### Table of ionisation energy, surface energy and minimum direct gap for films that contain scandium

Values of ionisation energy, surface energy and minimum direct gap for 10 films that contain scandium follow. They were calculated with HSE06 in the unnamed plane-wave code.

| crystal | crystal structure | film | ionisation energy (eV) | surface energy (J/m²) | minimum direct gap (eV) |
|---|---|---|---|---|---|
| ScInSe2(11-20) | R3m | 9.6 Å | 4.99 | 0.5 | 1.42 |
| ScInS2(11-20) | P6_3/mmc | 7.3 Å | 4.83 | 0.5 | 2.07 |
| Sc2TeS2(010) | Immm | 7.6 Å | 5.83 | 0.4 | 2.19 |
| Sr2ScBiO6(11-20) | R-3 | 11.6 Å | 6.89 | 1.1 | 2.89 |
| CuScO2(11-20) | R-3m | 6.4 Å | 5.11 | 1.0 | 3.65 |
| ScVO4(001) | I4_1/a | 7.9 Å | 8.90 | 0.5 | 4.14 |
| Sc6TeO12(11-20) | R-3 | 9.2 Å | 6.21 | 1.3 | 4.66 |
| ScTaO4(110) | P2/c | 11.0 Å | 7.46 | 1.5 | 4.91 |
| ScZrTaO6(100) | P4_2nm | 7.2 Å | 8.69 | 1.2 | 5.16 |
| ScHfTaO6(100) | P4_2nm | 7.2 Å | 8.72 | 1.3 | 5.18 |

Crystals with a higher surface energy mostly have a larger minimum direct gap. ScInSe2(11-20) is an exception: its surface energy is higher than that of Sc2TeS2(010) (0.5 J/m² against 0.4 J/m²), yet its minimum direct gap is smaller (1.42 eV against 2.19 eV). At 1.5 J/m², the surface energy of ScTaO4(110) is the highest surface energy in the table. At 0.4 J/m², that of Sc2TeS2(010) is the lowest surface energy.